### Calculated electron affinity, ionisation energy and minimum direct gap of films that contain tin

The table below lists the electron affinity, ionisation energy and minimum direct gap of 11 films that contain tin, as calculated with PBEsol in Quantum ESPRESSO.

| crystal | crystal structure | film | electron affinity (eV) | ionisation energy (eV) | minimum direct gap (eV) |
|---|---|---|---|---|---|
| Mg2SnO4(010) | Pbam | 9.8 Å | 3.6 | 6.7 | 3.168 |
| SiGe2Sn(11-20) | P3m1 | 6.2 Å, H-capped | 3.2 | 5.0 | 2.101 |
| SnO2(100) | P4_2/mnm | 4.8 Å | 6.2 | 8.1 | 1.938 |
| Cd2SnPb2S5(11-20) | R3m | 4.0 Å | 3.2 | 5.1 | 1.902 |
| SnPb4Se5(100) | I4/mmm | 4.3 Å | 3.4 | 4.7 | 1.354 |
| MgSnN2(11-20) | R3m | 3.4 Å | 4.2 | 5.4 | 1.328 |
| SnGeSiC(11-20) | R3m | 3.7 Å | 4.1 | 5.0 | 0.945 |
| SiSnC2(11-20) | R3m | 10.0 Å | 4.7 | 5.1 | 0.678 |
| GeSn(110) | zinc blende | 10.8 Å, H-capped | 3.9 | 4.4 | 0.519 |
| Ge3SnTe4(010) | Cm | 8.4 Å | 4.1 | 4.5 | 0.492 |
| Si3Sn(100) | P2/m | 17.1 Å, H-capped | 4.1 | 4.3 | 0.329 |

The table showed a tendency for the ionisation energy to be higher in crystals where the minimum direct gap was larger. Compared with MgSnN2(11-20), SiGe2Sn(11-20) had a larger minimum direct gap, 2.101 eV against 1.328 eV, and yet a lower ionisation energy, 5.0 eV against 5.4 eV, contrary to the tendency.

The tendency was likewise broken by SnPb4Se5(100) relative to SiSnC2(11-20). With 1.354 eV, the minimum direct gap of SnPb4Se5(100) was larger than the 0.678 eV of SiSnC2(11-20), whereas the ionisation energy of SnPb4Se5(100) was lower, at 4.7 eV compared with 5.1 eV. With almost the same minimum direct gap (1.938 eV against 1.902 eV), SnO2(100) and Cd2SnPb2S5(11-20) still differed markedly in ionisation energy (8.1 eV against 5.1 eV).